The table covers 10 point defects in crystals that contain selenium. Each row gives the maximum atomic spin moment and gap between filled and empty levels as calculated with r2SCAN in VASP.

| crystal | crystal structure | defect | max. spin moment of an atom (μB) | gap between filled and empty levels (eV) |
|---|---|---|---|---|
| Zn4SeS3 | P-43m | In-doped, cell of 32 atoms | 0.232 | 0.000 |
| MnSbSe2I | C2/m | Mn vacancy (next to 4 I and 2 Se), cell of 29 atoms | 4.371 | 0.000 |
| Zn3Hg2Se5 | R3m | Fe-doped, cell of 30 atoms | 3.457 | 0.000 |
| Ga2CdSe4 | I-4 | Ga vacancy (site 1 of 2), cell of 34 atoms | 0.143 | 0.000 |
| Sn4Se3S5 | R3m | Al-doped, cell of 24 atoms | 0.178 | 0.000 |
| NaCrSe2 | R-3m | I-doped, cell of 28 atoms | 3.381 | 0.000 |
| Cu2ZnSnSe4 | I-4 | 12.5% Cr | 3.062 | 0.123 |
| Zn3Al2Se6 | R3 | Sn-doped, cell of 44 atoms | 0.178 | 0.348 |
| Mg2CdSe3 | Cc | As-doped, cell of 36 atoms | 0.320 | 0.524 |
| BiSeI | Pnma | Te-doped, cell of 24 atoms | 0.444 | 0.592 |

The Mn vacancy in MnSbSe2I has the largest maximum atomic spin moment in the table at 4.371 μB, and the Ga vacancy in Ga2CdSe4 the smallest maximum atomic spin moment at 0.143 μB. The maximum atomic spin moment does not follow the gap between filled and empty levels in any clear way across these crystals.